# Crystals of three elements: density and volume per atom

For 8 crystals of three elements we computed the density and volume per atom with PBE in the unnamed code, and the results are collected in the table. We list the mean atomic mass as well, but it is fixed by the formula and not computed in these runs.

```json
[
  {"crystal": "AuW2N3", "structure": "Immm", "density (g/cm³)": 11.7, "volume per atom (Å³)": 14.3, "mean atomic mass (u)": 101.11},
  {"crystal": "RuSi4Ge2", "structure": "Cmcm", "density (g/cm³)": 5.2, "volume per atom (Å³)": 16.4, "mean atomic mass (u)": 51.24},
  {"crystal": "Li3Hf3Pb", "structure": "P6mm", "density (g/cm³)": 9.3, "volume per atom (Å³)": 19.5, "mean atomic mass (u)": 109.07},
  {"crystal": "AlGa2As3", "structure": "P3m1", "density (g/cm³)": 4.6, "volume per atom (Å³)": 23.6, "mean atomic mass (u)": 65.20},
  {"crystal": "Ga2GeSe3", "structure": "I4mm", "density (g/cm³)": 4.8, "volume per atom (Å³)": 26.2, "mean atomic mass (u)": 74.83},
  {"crystal": "Mg3Si2N", "structure": "P6/mmm", "density (g/cm³)": 1.3, "volume per atom (Å³)": 30.3, "mean atomic mass (u)": 23.85},
  {"crystal": "RbTaAs2", "structure": "P6/mmm", "density (g/cm³)": 4.8, "volume per atom (Å³)": 35.7, "mean atomic mass (u)": 104.07},
  {"crystal": "KBaI3", "structure": "cubic perovskite", "density (g/cm³)": 3.0, "volume per atom (Å³)": 60.7, "mean atomic mass (u)": 111.43}
]
```

Among these crystals, AuW2N3 has the smallest volume per atom, 14.3 Å³, while KBaI3 has the largest volume per atom, 60.7 Å³. A smaller volume per atom is usually found in the crystals with a higher density, although not in every case. Compare RbTaAs2 with AlGa2As3. Although RbTaAs2 has a higher density (4.8 g/cm³ versus 4.6 g/cm³), its volume per atom is larger (35.7 Å³ versus 23.6 Å³). It can seem odd that RbTaAs2 is denser than AlGa2As3 while having the larger volume per atom. The explanation is the mean atomic mass, 104.07 u for RbTaAs2 against 65.20 u for AlGa2As3.